Calculated density of states at the Fermi level, Fermi velocity, density and mean nearest-neighbour distance for crystals of three elements

Below are 12 crystals of three elements with their density of states at the Fermi level, Fermi velocity, density and mean nearest-neighbour distance. Each value was calculated in SIESTA with vdW-DF-cx.

```
crystal     structure  DOS at the Fermi level (states/eV per atom)  mean Fermi velocity (×10⁵ m/s)  density (g/cm³)  mean nearest-neighbour distance (Å)
Ga2TeS           R-3m                                         0.44                            9.09             5.70                               2.7492
Pd2SnBi         P-6m2                                         0.43                            7.76            10.41                               2.7875
NiIrSi   half-Heusler                                         0.79                            3.79            11.03                               2.3895
WSiC2           P-4m2                                         0.68                            4.14             8.18                               1.9575
NiPdSi   half-Heusler                                         0.58                            6.93             7.46                               2.4080
Zr2CN          P4/mmm                                         0.25                            8.05             6.98                               2.3130
Pd2BiSb         P-6m2                                         0.47                            8.52            10.34                               2.7883
NiPtSi   half-Heusler                                         0.59                            6.81            10.79                               2.4152
AgAuPd2          C2/m                                         0.53                            5.52            13.60                               2.8078
Pd2BiAs         P-6m2                                         0.45                            8.13            10.17                               2.6914
MoSiC2          P-4m2                                         0.67                            4.04             5.17                               1.9511
CoNiSi   half-Heusler                                         1.61                            1.75             6.41                               2.3053
```

In most cases, the density of states at the Fermi level is lower where the Fermi velocity is higher. This is a tendency, not a rule. Pd2BiSb is an exception. Its Fermi velocity is higher than that of Pd2SnBi (8.52 ×10⁵ m/s against 7.76 ×10⁵ m/s). Yet its density of states at the Fermi level is higher: 0.47 states/eV per atom against 0.43 states/eV per atom. Mean density of states at the Fermi level: 0.89 states/eV per atom for the 4 crystals that contain nickel, 0.49 states/eV per atom for the others. Among these crystals, the density of states at the Fermi level of CoNiSi is highest, at 1.61 states/eV per atom. The density of states at the Fermi level of Zr2CN is lowest, at 0.25 states/eV per atom.